We calculated the lattice parameter c, volume per atom and density of 8 crystals with the rutile structure with PET-OMat-S in UPET. The table collects the results. Mean atomic masses are obtained from the formulas alone and are not results of the calculations.

\begin{tabular}{lrrrr}
\hline
crystal & c (Å) & mean atomic mass (u) & volume per atom (Å³) & density (g/cm³) \\
\hline
RuO2 & 3.1394 & 44.36 & 10.62 & 6.94 \\
PtO2 & 3.2093 & 75.69 & 11.28 & 11.14 \\
CuF2 & 3.2151 & 33.85 & 11.57 & 4.86 \\
MgO2 & 3.1439 & 18.77 & 12.19 & 2.56 \\
SnO2 & 3.2380 & 50.24 & 12.63 & 6.61 \\
MgC2 & 4.9866 & 16.11 & 12.94 & 2.07 \\
ZrO2 & 3.2652 & 41.07 & 13.08 & 5.21 \\
SnS2 & 3.7982 & 60.94 & 24.37 & 4.15 \\
\hline
\end{tabular}

The lattice parameter c is largest for MgC2 (4.9866 Å) and smallest for RuO2 (3.1394 Å). Crystals with a larger volume per atom tend to have a larger lattice parameter c. Compared with PtO2, MgO2 has the larger volume per atom (12.19 Å³ against 11.28 Å³), yet its lattice parameter c is smaller, at 3.1439 Å against 3.2093 Å. Nearly equal volume per atom does not imply similar lattice parameter c: MgC2 and ZrO2 have 12.94 Å³ and 13.08 Å³, but 4.9866 Å and 3.2652 Å.